The table below lists the formation energy, elastic constant C13, density and bulk modulus of 14 crystals that contain carbon, all calculated with PET-OMat-S in UPET 0.3.1.

```
crystal            formation energy (eV/atom)  C13 (GPa)  density (g/cm³)  bulk modulus (GPa)
Hf3W3CN5 (P3m1)                        -0.796        231           14.624              292.99
TiTaVC3 (P3m1)                         -0.676        163            8.595              275.12
HfTaVC2 (R3m)                          -0.591        125           11.418              217.45
TaNbC (P3m1)                           -0.571        133           11.195              219.83
TaWMo2CN3 (P3m1)                       -0.487        183           12.114              338.76
Ta3VCrC5 (R3m)                         -0.410        171           11.362              275.35
Ta2CrC2 (R-3m)                         -0.324        142           12.231              226.99
HfWSiC (R3m)                           -0.303        154           11.651              188.04
Cr4GaSiC2 (P-6m2)                      -0.193        131            6.293              183.06
TiSiC2 (R3m)                           -0.074         93            3.478              171.97
NbCrC2 (P-6m2)                         -0.030        150            7.022              288.43
Si4SnC5 (I-4)                          -0.029        114            4.216              186.39
Si3GeC2 (P6_3mc)                        0.184         98            3.805              136.08
Ge2SnPb3C2 (P3m1)                       0.912         32            7.471               48.80
```

Among these crystals, Ge2SnPb3C2 has the lowest elastic constant C13, 32 GPa, while Hf3W3CN5 has the highest elastic constant C13, 231 GPa. Most crystals with a higher bulk modulus also show a higher elastic constant C13, but this holds as a tendency rather than a rule.

An example that breaks the trend is TaNbC, which has a higher bulk modulus than HfWSiC (219.83 GPa and 188.04 GPa) but an elastic constant C13 that is lower (133 GPa and 154 GPa). We see the same kind of deviation for NbCrC2 relative to TiTaVC3. Its bulk modulus is higher (288.43 GPa, compared with 275.12 GPa for TiTaVC3), and still its elastic constant C13 is lower, at 150 GPa as opposed to 163 GPa. For the 3 crystals that contain tungsten, the elastic constant C13 averages 189 GPa, compared with 123 GPa for all the others. For Hf3W3CN5 the bulk modulus is 292.99 GPa, for NbCrC2 it is 288.43 GPa, almost the same. Their elastic constant C13, on the other hand, is 231 GPa and 150 GPa.